I've put the mean nearest-neighbour distances of 15 crystals that contain molybdenum into the table below. The figures come from MACE-MPA-0 calculations run in MACE. The mean atomic mass isn't a calculated result, of course: it follows directly from the formula.

```
crystal       structure  mean atomic mass (u)  mean nearest-neighbour distance (Å)
Au7Mo             Im-3m                 184.3                                 2.87
AuMo          CsCl type                 146.5                                 2.81
TiMo5              P2/m                  87.9                                 2.72
Al7Pt3WMo          P312                  87.8                                 2.67
AlMo3             Pm-3n                  78.7                                 2.56
CrNi6Mo          P2_1/m                  62.5                                 2.50
TaW2Mo2C5          P3m1                  80.1                                 2.20
WMo2C3            P-6m2                  68.6                                 2.18
Ba2MnMoO6        I4/mmm                  52.2                                 2.18
La2ZnMoO6           R-3                  53.5                                 2.12
CoMo3B3            Cmcm                  54.2                                 2.09
ReMoB2             P2/c                  75.9                                 2.06
Li4Hf2WMoO12         C2                  42.8                                 1.99
SrMoO4           I4_1/a                  41.3                                 1.94
MoO3             P4/ncc                  36.0                                 1.83
```

The table suggests that the mean atomic mass tends to be higher in crystals whose mean nearest-neighbour distance is larger, at least as a rule. There are exceptions, such as Ba2MnMoO6 compared with ReMoB2. The mean nearest-neighbour distance is larger for Ba2MnMoO6, at 2.18 Å rather than 2.06 Å, and yet the mean atomic mass is lower, at 52.2 u rather than 75.9 u.

It is worth keeping in mind that some of these crystals exist only on paper, and calculations of this sort don't reveal which can be made.